Maximum zone-centre phonon frequency without LO shift and elastic constant C33 in crystals of space group P-6m2, calculated values

This table covers 11 crystals of space group P-6m2. It shows the maximum zone-centre phonon frequency without LO shift and elastic constant C33 of each. The values were computed with PET-OMat-S, using UPET.

```
crystal     max. phonon at Γ, no LO shift (cm⁻¹)  C33 (GPa)
K3In3Bi2                                  148.44       27.3
Cu3Au3Sn2                                 185.91      141.2
Ga6CoCu                                   194.96       95.8
CuPd2Sn                                   205.98      188.1
In2Ni3Cu                                  234.06      252.4
Ti6GaPb                                   263.53      192.8
DyFePd4                                   270.59      242.0
Pd2Ir2SiGe                                279.97      320.3
Lu2AlAs3                                  280.57      162.1
ZrWSi2                                    444.55      191.3
ZrVN2                                     665.13      514.1
```

ZrVN2 has the highest elastic constant C33 in the table, at 514.1 GPa. K3In3Bi2 has the lowest, at 27.3 GPa. The elastic constant C33 mostly grows with the maximum zone-centre phonon frequency without LO shift. A few crystals may break this pattern. Compare Lu2AlAs3 with In2Ni3Cu. The maximum zone-centre phonon frequency without LO shift is higher for Lu2AlAs3, at 280.57 cm⁻¹ against 234.06 cm⁻¹. The elastic constant C33 of Lu2AlAs3, 162.1 GPa, is nevertheless lower than that of In2Ni3Cu, 252.4 GPa.